**Crystals that contain titanium: calculated mean nearest-neighbour distance and formation energy**

This table holds calculated values, not measured ones: the mean nearest-neighbour distance and formation energy of 18 crystals that contain titanium, obtained with PBEsol in Quantum ESPRESSO 7.5. The mean atomic mass is given by the formula and does not depend on the calculations.

```
crystal       structure  mean nearest-neighbour distance (Å)  mean atomic mass (u)  formation energy (eV/atom)
Hf2TiVO8             P2                               1.9050                 48.65                       -3.13
TiVO4            P2_1/m                               1.7871                 27.13                       -2.74
Zr2Hf2TiN5         R-3m                               2.2196                 65.73                       -1.95
TiZn3NiSiO8         R3m                               1.8307                 32.77                       -1.95
HfTiN2             Pmmn                               2.1495                 63.59                       -1.93
TiNbN2             Imma                               2.1272                 42.20                       -1.59
TiMoN2             Imm2                               2.1368                 42.96                       -1.27
TiTaWN3           P-62c                               2.0440                 75.78                       -1.25
TiWN2              R-3m                               2.1100                 64.93                       -1.03
TiTaNbC3          P-3m1                               2.1892                 59.63                       -0.78
TiPdGe            P-62m                               2.5498                 75.64                       -0.75
K2TiAg2Te4     P4_2/mcm                               2.8871                 94.69                       -0.66
ZrTiTaSi6            P2                               2.5797                 54.28                       -0.62
Ti2Mo2Si5Ge3       Amm2                               2.6245                 53.83                       -0.44
Ti4ZnAu            C2/m                               2.7518                 75.64                       -0.28
TiSi4C5             R3m                               1.9005                 22.03                       -0.20
ScTi6W            P-6m2                               2.8418                 64.50                        0.11
MgTi            WC type                               2.8729                 36.09                        0.23
```

I find the largest mean nearest-neighbour distance for K2TiAg2Te4, 2.8871 Å, and the smallest for TiVO4, 1.7871 Å. Crystals with a larger mean nearest-neighbour distance mostly have a higher formation energy as well.

Compare Zr2Hf2TiN5 with TiSi4C5. Although Zr2Hf2TiN5 has the larger mean nearest-neighbour distance, 2.2196 Å against 1.9005 Å, its formation energy of -1.95 eV/atom is lower than that of TiSi4C5, -0.20 eV/atom. Hf2TiVO8 and TiSi4C5 have nearly the same mean nearest-neighbour distance, 1.9050 Å and 1.9005 Å, but clearly different formation energies: -3.13 eV/atom and -0.20 eV/atom.